## Poisson's ratio, Young's modulus, longitudinal speed of sound and Debye temperature for a set of crystals of space group Cm

The table below lists the Poisson's ratio, Young's modulus, longitudinal speed of sound and Debye temperature of 19 crystals of space group Cm, calculated with MACE-MPA-0 in MACE.

| crystal | Poisson's ratio | Young's modulus (GPa) | longitudinal speed of sound (km/s) | elastic Debye temperature (K) |
|---|---|---|---|---|
| In6Sb3As2P | 0.328 | 43.0 | 3.154 | 177.7 |
| Ni3Sn3Bi | 0.308 | 104.6 | 3.960 | 259.6 |
| Zn4Cd2Se3S3 | 0.320 | 58.3 | 4.190 | 249.7 |
| AlGa2Sb2As | 0.279 | 70.7 | 4.318 | 261.9 |
| MnZnCd2S4 | 0.351 | 48.3 | 4.329 | 241.9 |
| Zn5SeS4 | 0.306 | 79.0 | 5.044 | 322.5 |
| MgCdO2 | 0.362 | 77.6 | 5.212 | 333.6 |
| AlGaCd3SnO8 | 0.372 | 103.9 | 5.477 | 352.6 |
| Ta5NbC3 | 0.325 | 299.7 | 5.651 | 398.6 |
| Al3In2As2P3 | 0.307 | 89.8 | 5.656 | 345.2 |
| AlGaIn4N6 | 0.287 | 164.3 | 5.862 | 438.9 |
| Co2NiCu | 0.294 | 232.1 | 5.874 | 471.4 |
| Ta3Nb2VN3 | 0.335 | 272.1 | 5.977 | 421.2 |
| Al3Ga2As3P2 | 0.296 | 101.6 | 5.991 | 380.6 |
| Ni7PtSi8 | 0.313 | 185.7 | 6.142 | 459.9 |
| Zr3Ti3WN7 | 0.319 | 261.5 | 7.000 | 542.5 |
| W4MoC5 | 0.286 | 598.0 | 7.327 | 613.2 |
| Ti2TaN3 | 0.303 | 373.1 | 7.648 | 623.8 |
| ScAl4Ga3N8 | 0.264 | 235.5 | 8.243 | 684.5 |

Of all crystals in the table, W4MoC5 has the highest Young's modulus (598.0 GPa), and In6Sb3As2P has the lowest Young's modulus (43.0 GPa). As a tendency, a crystal with a higher Debye temperature also has a higher Young's modulus. Not every pair fits. Take Co2NiCu (Debye temperature 471.4 K, Young's modulus 232.1 GPa) and Ta5NbC3 (Debye temperature 398.6 K, Young's modulus 299.7 GPa): Co2NiCu has the higher Debye temperature, yet its Young's modulus is lower. If you split the table into the 3 crystals that contain tantalum and the rest, the mean Young's modulus is 315.0 GPa for the first group and 153.4 GPa for the second.